The table below lists the maximum zone-centre phonon frequency without LO shift, formation energy and volume per atom of 15 crystals of three elements, calculated at the PBEsol level with VASP.

| crystal | max. phonon at Γ, no LO shift (cm⁻¹) | formation energy (eV/atom) | volume per atom (Å³) |
|---|---|---|---|
| CaHF (half-Heusler) | 898.6 | −2.263 | 13.1 |
| CaTiO3 (Pnma) | 791.8 | −3.283 | 11.1 |
| CrPbO4 (Cmmm) | 662.3 | −1.339 | 11.7 |
| KTcS4 (I4_1/a) | 507.3 | −0.432 | 27.3 |
| CsLiS (P4/nmm) | 382.3 | −1.233 | 25.1 |
| Al4CuRu (I422) | 366.6 | −0.321 | 15.1 |
| MnFeNi2 (P4/mmm) | 310.8 | 0.014 | 10.7 |
| Ti6ZnSn (P-6m2) | 281.4 | −0.230 | 16.5 |
| ScHfAl (P4/nmm) | 275.1 | −0.193 | 21.4 |
| BeAgPt2 (Heusler) | 231.8 | −0.095 | 13.9 |
| Ca2HgSb (Heusler) | 165.2 | −0.780 | 26.9 |
| TlSbI4 (Cmmm) | 148.4 | −0.566 | 44.4 |
| Sr2AuAs (Heusler) | 128.0 | −0.944 | 26.5 |
| Ag2HgGe (F-43m) | 112.4 | 0.181 | 18.5 |
| GaTlBi2 (P-4m2) | 86.3 | 0.064 | 27.7 |

At the top of the range for maximum zone-centre phonon frequency without LO shift is CaHF, with 898.6 cm⁻¹. At the bottom is GaTlBi2, with 86.3 cm⁻¹. There is a general tendency for the formation energy to be lower where the maximum zone-centre phonon frequency without LO shift is higher. Compare MnFeNi2 with Sr2AuAs: maximum zone-centre phonon frequency without LO shift 310.8 cm⁻¹ against 128.0 cm⁻¹, formation energy 0.014 eV/atom against −0.944 eV/atom. Here the higher maximum zone-centre phonon frequency without LO shift comes with a higher formation energy, contrary to the tendency. The 3 crystals that contain calcium have a mean maximum zone-centre phonon frequency without LO shift of 618.5 cm⁻¹, against 291.1 cm⁻¹ for the remainder.